### Table of crystals of space group R-3m with elastic constant C33, elastic constant C13, elastic constant C12 and maximum zone-centre phonon frequency without LO shift

We calculate elastic constant C33, elastic constant C13, elastic constant C12 and maximum zone-centre phonon frequency without LO shift for 11 crystals of space group R-3m with EAM, running LAMMPS, and list the results below.

```
crystal,C33 (GPa),C13 (GPa),C12 (GPa),"max. phonon at Γ, no LO shift (cm⁻¹)"
CoNi2Cu,302.1,86,111.5,312.22
FeCo2Ni4,315.1,90,119.8,309.87
FeCo2Ni,304.7,92,121.6,308.30
FeNi2Pt,268.9,103,132.9,291.16
Cu6Pt,238.9,90,110.6,270.57
Fe4Pd3,248.0,95,122.0,251.25
TaCu,220.1,49,108.3,236.88
TaW6Mo,479.4,190,194.8,228.90
Zr2Ta3,236.1,109,125.2,206.70
CoPd6Pt,249.4,99,132.0,195.06
PdPt3,366.9,218,233.7,184.03
```

CoNi2Cu has the highest maximum zone-centre phonon frequency without LO shift in the table, at 312.22 cm⁻¹, and PdPt3 the lowest, at 184.03 cm⁻¹. We see a general tendency for a higher maximum zone-centre phonon frequency without LO shift to go with a lower elastic constant C13. Not every pair follows the pattern. For FeCo2Ni and TaCu, the maximum zone-centre phonon frequencies without LO shift are 308.30 cm⁻¹ and 236.88 cm⁻¹, so FeCo2Ni has the higher maximum zone-centre phonon frequency without LO shift, yet the elastic constants C13 are 92 GPa and 49 GPa, and the elastic constant C13 of FeCo2Ni is the higher one.